## Crystals of space group Pmm2 that contain silver compared by mean nearest-neighbour distance and density of states near the Fermi level

For 9 crystals of space group Pmm2 that contain silver, the mean nearest-neighbour distance and density of states near the Fermi level were calculated in VASP 6.6.1 at the PBEsol level and are listed below. Mean atomic masses were derived from the formulas, not obtained from the calculations. These results say nothing about whether each crystal can be made. Several of the candidates exist only on paper.

\begin{tabular}{lrrr}
\hline
crystal & mean nearest-neighbour distance (Å) & DOS within 0.2 eV of the Fermi level (states/eV per atom) & mean atomic mass (u) \\
\hline
CdAg5Pb2 & 2.91 & 0.276 & 133.27 \\
Ag3As & 2.85 & 0.290 & 99.63 \\
ZnAg7 & 2.80 & 0.264 & 102.56 \\
TiAlAg6 & 2.79 & 0.488 & 90.26 \\
NbAl4Ag2Mo & 2.74 & 0.603 & 64.07 \\
AlCu3Ag4 & 2.62 & 0.291 & 81.14 \\
In2Ni3Ag3Sb2 & 2.59 & 0.394 & 97.28 \\
Cu5AgPtRu & 2.51 & 0.545 & 90.22 \\
FeCo2Ni4Ag & 2.46 & 0.957 & 64.54 \\
\hline
\end{tabular}

Mean nearest-neighbour distance ranges from 2.46 Å for FeCo2Ni4Ag up to 2.91 Å for CdAg5Pb2. Mean nearest-neighbour distance and density of states near the Fermi level tend to move in opposite directions here, with some exceptions. Against the tendency, TiAlAg6 shows a larger mean nearest-neighbour distance than AlCu3Ag4 (2.79 Å vs. 2.62 Å), while its density of states near the Fermi level is higher (0.488 states/eV per atom vs. 0.291 states/eV per atom).